Each row gives one of 9 carbon-doped crystals. The columns hold the change in volume per atom and distance to the site's neighbours, as calculated with CHGNet 0.3.0 in the chgnet package.

| crystal | crystal structure | defect | change in volume (%) | mean distance to neighbours (Å) |
|---|---|---|---|---|
| MgGeN2 | P3m1 | C-doped, +1.6% biaxial strain in the (0001) plane, cell of 36 atoms | 0.87 | 1.8448 |
| Al3Ga2InN6 | Cm | C-doped, cell of 36 atoms | 0.73 | 2.0246 |
| Si3N4 | P6_3/m | C-doped, cell of 28 atoms | 1.22 | 1.7840 |
| Y3ScAl4In4N12 | P3m1 | C-doped, cell of 24 atoms | 0.97 | 2.3530 |
| Si2GeN4 | Pm | C-doped, cell of 28 atoms | 1.16 | 1.8038 |
| B6P | R-3m | C-doped, cell of 28 atoms | −4.26 | 1.6801 |
| AlGa2N3 | P3m1 | C-doped, cell of 48 atoms | 0.55 | 1.9443 |
| YScN2 | P4/mmm | C-doped, cell of 32 atoms | 0.76 | 2.3932 |
| ZrN | rock salt | C-doped, cell of 32 atoms | 0.46 | 2.2929 |

The distance to the site's neighbours is largest for C-doped YScN2, with 2.3932 Å. It is smallest for C-doped B6P, with 1.6801 Å. No clear link between change in volume per atom and distance to the site's neighbours appears here.